Values of defect formation energy and outward shift of the neighbours for point defects in crystals that contain platinum

For 9 point defects in crystals that contain platinum, the table gives the defect formation energy and outward shift of the neighbours as calculated with PET-OMat-S in UPET 0.3.1.

| crystal | crystal structure | defect | defect formation energy (eV) | mean outward shift of neighbours (Å) |
|---|---|---|---|---|
| PtSnSeS3 | Ima2 | S-on-Pt antisite, cell of 24 atoms | 2.87 | 0.09 |
| FeNi6Pt | P4/mmm | Ni vacancy (next to 8 Ni and 4 Pt), cell of 31 atoms | 1.27 | -0.02 |
| MnPt3 | Cu3Au type | Pt vacancy, cell of 31 atoms | 1.16 | -0.05 |
| PtTe2 | CdI2 type | Te vacancy, cell of 26 atoms | 0.96 | 0.07 |
| MnPt7 | Fm-3m | Pt vacancy (site 1 of 3), cell of 31 atoms | 0.77 | -0.06 |
| Pd3Pt | Cu3Au type | Pd-on-Pt antisite, cell of 32 atoms | -0.01 | 0.00 |
| PtSeS | – | S-on-Se antisite, sheet, cell of 36 atoms | -0.05 | -0.01 |
| PtRh | R-3m | Rh-on-Pt antisite, cell of 32 atoms | -0.09 | -0.02 |
| Zr2PtIr3Si4 | P-4m2 | Pt-on-Ir antisite (5-fold site), cell of 30 atoms | -0.09 | 0.02 |

Of the crystals listed, the S-on-Pt antisite in PtSnSeS3 has the largest outward shift of the neighbours, at 0.09 Å, and the Pt vacancy in MnPt7 the smallest outward shift of the neighbours, at -0.06 Å. In this table, the outward shift of the neighbours and the defect formation energy show no clear connection.

The defects are neutral, and their energies refer to atoms exchanged with the pure elements.